## Computed density, net spin moment per atom and volume per atom of crystals that contain aluminium

The table lists 10 crystals that contain aluminium together with their density, net spin moment per atom and volume per atom, calculated with PBEsol in VASP.

| crystal | structure | density (g/cm³) | net moment per atom (μB) | volume per atom (Å³) |
|---|---|---|---|---|
| Al5CoCu3 | P2/m | 4.68 | 0.054 | 15.16 |
| AlCuSn2O6 | Pmm2 | 6.06 | 0.012 | 11.61 |
| Al4CoNi2Ru | Pmmm | 6.65 | 0.025 | 12.03 |
| Ce2TiAlO6 | P4/mmm | 6.72 | 0.300 | 11.15 |
| MnZn2Al2Ni3 | P4mm | 7.25 | 0.305 | 11.90 |
| Ti2MnAl2FePd2 | P-4m2 | 7.35 | 0.105 | 13.36 |
| Al2Ni9Ge | P-3m1 | 8.30 | 0.113 | 10.92 |
| Dy3AlN | Pm-3m | 8.31 | 2.883 | 21.12 |
| TiTaAl3Co6Ni | Pmm2 | 8.32 | 0.279 | 12.01 |
| AlGaCo2Cu2Ru2 | P4mm | 9.33 | 0.415 | 12.09 |

Of all crystals listed, Dy3AlN has the largest net spin moment per atom (2.883 μB) and AlCuSn2O6 the smallest (0.012 μB). A larger net spin moment per atom goes, as a rule, with a higher density. A counterexample is provided by Ce2TiAlO6 and Ti2MnAl2FePd2. The net spin moment per atom is 0.300 μB for Ce2TiAlO6 and 0.105 μB for Ti2MnAl2FePd2, so that of Ce2TiAlO6 is larger. The density is 6.72 g/cm³ for Ce2TiAlO6 and 7.35 g/cm³ for Ti2MnAl2FePd2, so that of Ce2TiAlO6 is lower.